I ran MEAM calculations in LAMMPS on 7 crystals of space group P4/mmm to get their bulk modulus and elastic constant C44. The table gives the results. The mean atomic mass is determined by the formula and is not a computed result.

| crystal | bulk modulus (GPa) | C44 (GPa) | mean atomic mass (u) |
|---|---|---|---|
| Mn4FeCo3 | 171.48 | 93 | 56.55 |
| MnFe2CoNi8 | 183.19 | 103 | 57.93 |
| MnFeCo6 | 200.15 | 103 | 58.05 |
| MnFeCo2 | 194.20 | 123 | 57.16 |
| MnCo7 | 193.03 | 129 | 58.43 |
| Fe9Co5Ni2 | 203.43 | 143 | 57.17 |
| Fe4Co3Ni | 204.77 | 145 | 57.36 |

- The highest elastic constant C44 here belongs to Fe4Co3Ni, at 145 GPa. At the other end is Mn4FeCo3, with 93 GPa.
- As a rule, a higher elastic constant C44 goes with a higher bulk modulus in this table.
- MnCo7 does not fit this: its elastic constant C44 is higher than that of MnFeCo6 (129 GPa against 103 GPa), yet its bulk modulus is lower (193.03 GPa against 200.15 GPa).
- For the 3 entries that contain nickel, the mean elastic constant C44 comes to 130 GPa, compared with 112 GPa for all others.